For 7 point defects in crystals that contain tin, we calculated the maximum gap near the Fermi level and maximum shift of a host atom with PBEsol, using GPAW 26.7.0, and gathered the results in the table.

```
crystal    crystal structure                                                   defect  max. gap near the Fermi level (eV)  max. shift of a host atom (Å)
SnSeS                      –  Se-on-S antisite (site 2 of 3), sheet, cell of 27 atoms                               0.845                           0.02
GeSnO4                  Cmmm                      Sn-on-Ge antisite, cell of 24 atoms                               1.314                           0.12
SiGeSn2O8                 C2                      Ge-on-Sn antisite, cell of 24 atoms                               2.804                           0.20
SnO2                P4_2/mnm                         H interstitial, cell of 25 atoms                               1.095                           0.38
SiSnC2                  P3m1                             Si vacancy, cell of 35 atoms                               1.772                           0.38
SiGeSnO6                  P1                         H interstitial, cell of 28 atoms                               2.538                           0.39
SnSe2                      –               Sn-on-Se antisite, sheet, cell of 36 atoms                               0.291                           0.73
```

Of all the crystals here, the Sn-on-Se antisite in SnSe2 has the largest maximum shift of a host atom (0.73 Å) and the Se-on-S antisite in SnSeS the smallest (0.02 Å). There is no clear trend linking maximum gap near the Fermi level and maximum shift of a host atom among these crystals.